The table below gives the maximum atomic spin moment and gap between filled and empty levels of 11 point defects in crystals that contain magnesium, calculated with mBJ in VASP. For the structures themselves, I relied on an earlier relaxation with PBE.

| crystal | crystal structure | defect | max. spin moment of an atom (μB) | gap between filled and empty levels (eV) |
|---|---|---|---|---|
| MgZnO2 | P3m1 | P-doped, cell of 36 atoms | 0.42 | 0.00 |
| MgNi2O4 | I4_1/a | Ag-doped, cell of 28 atoms | 1.16 | 0.00 |
| Mg3Al2N4 | C2/c | 8.33% Na | 0.12 | 0.00 |
| MgCdSn2O6 | R3 | Ag-doped, cell of 40 atoms | 0.50 | 0.00 |
| KMgAs | Pmmn | Bi-doped, −3% biaxial strain in the (100) plane, cell of 24 atoms | 0.31 | 0.07 |
| MgTe | wurtzite | Ga-doped, cell of 36 atoms | 0.26 | 0.10 |
| MgZn2CdO4 | Amm2 | 25% Fe | 3.62 | 0.26 |
| MgTlH3 | cubic perovskite | Cd-doped, cell of 40 atoms | 0.36 | 0.27 |
| MgO | Pm-3n | H interstitial, cell of 25 atoms | 0.02 | 0.62 |
| Mg2SiGeN4 | Pc | N vacancy (site 4 of 4), cell of 31 atoms | 0.18 | 1.40 |
| MgC2 | I4/mmm | B-doped, cell of 24 atoms | 0.48 | 2.01 |

The gap between filled and empty levels does not follow the maximum atomic spin moment in any clear way here.